Table of transverse speed of sound and lattice parameter c for crystals of space group C2/m that contain oxygen

This table covers 9 crystals of space group C2/m that contain oxygen. For each, it gives the transverse speed of sound and lattice parameter c. We calculated them with PBEsol in GPAW 26.7.0.

```
crystal    transverse speed of sound (km/s)   c (Å)
Nb2O5                                   2.6  3.9710
ScAlO3                                  4.7  5.8447
Sr2BiSbO6                               2.6  5.9612
SiO2                                    6.1  4.3069
Ca2BiSbO6                               2.9  5.7641
AlInCu2O4                               3.0  5.4185
GeO2                                    3.9  4.5239
Sr2HfSnO6                               3.4  5.7725
ScInCu2O4                               2.6  5.6514
```

The lattice parameter c and the transverse speed of sound show no clear relation in this table.